Computed density of states near the Fermi level and defect formation energy of nitrogen vacancies

Below are 17 nitrogen vacancies. For each one, the table shows the density of states near the Fermi level and defect formation energy that come out of our PBE calculations in VASP.

| crystal | crystal structure | defect | DOS within 0.4 eV of the Fermi level (states/eV per atom) | defect formation energy (eV) |
|---|---|---|---|---|
| Hf5CN4 | R-3m | N vacancy (site 2 of 2), cell of 29 atoms | 0.286 | 3.2 |
| ZrHfCrN3 | P3m1 | N vacancy (next to 3 Cr and 3 Hf), cell of 35 atoms | 0.317 | 2.1 |
| Zr2Hf3N5 | C2/m | N vacancy (next to 5 Hf and 1 Zr), cell of 29 atoms | 0.339 | 3.3 |
| Nb8CN7 | P-3m1 | N vacancy (site 2 of 3), cell of 31 atoms | 0.354 | 2.7 |
| Ti4CN3 | Cmmm | N vacancy (site 1 of 2), cell of 31 atoms | 0.368 | 2.2 |
| Nb2WCN2 | P3m1 | N vacancy (next to 3 Nb and 3 W), cell of 23 atoms | 0.395 | 4.0 |
| ZrHfTiN3 | P3m1 | N vacancy (next to 3 Hf and 3 Ti), cell of 23 atoms | 0.398 | 3.0 |
| ZrHfTi2N4 | R-3m | N vacancy (next to 3 Hf and 3 Ti), cell of 31 atoms | 0.399 | 2.9 |
| TiNb2CN2 | I4mm | N vacancy (next to 2 Nb and 4 Ti), cell of 29 atoms | 0.407 | 2.0 |
| ZrTi3N4 | Cmmm | N vacancy (next to 4 Ti and 2 Zr), cell of 31 atoms | 0.424 | 2.7 |
| TiNb3C2N2 | P-6m2 | N vacancy, cell of 31 atoms | 0.433 | 2.1 |
| Ti5Nb2N7 | C2/m | N vacancy (site 1 of 4), cell of 41 atoms | 0.439 | 2.1 |
| WMoN2 | Pmm2 | N vacancy (next to 4 Mo and 2 W), cell of 31 atoms | 0.466 | -0.2 |
| RuWN2 | P3m1 | N vacancy (next to 1 Ru and 3 W), cell of 35 atoms | 0.631 | 0.8 |
| WN | wurtzite | N vacancy, cell of 35 atoms | 0.676 | 1.4 |
| W2MoN3 | P3m1 | N vacancy (site 5 of 6), cell of 47 atoms | 0.689 | 1.3 |
| Ba3N | P6_3/mcm | N vacancy, cell of 23 atoms | 1.089 | 0.5 |

If we compare any two crystals, the one with the higher defect formation energy most often has the lower density of states near the Fermi level. Not every pair follows it. The N vacancy in ZrHfTiN3 has a defect formation energy of 3.0 eV and the N vacancy in ZrHfCrN3 one of 2.1 eV, but the density of states near the Fermi level of the N vacancy in ZrHfTiN3 is 0.398 states/eV per atom, which is higher than the 0.317 states/eV per atom of the N vacancy in ZrHfCrN3. Of all these crystals, the N vacancy in Hf5CN4 shows the lowest density of states near the Fermi level at 0.286 states/eV per atom, while the N vacancy in Ba3N reaches 1.089 states/eV per atom, the highest density of states near the Fermi level here. Each defect is neutral, and we count its energy with atoms going to or coming from the pure elements.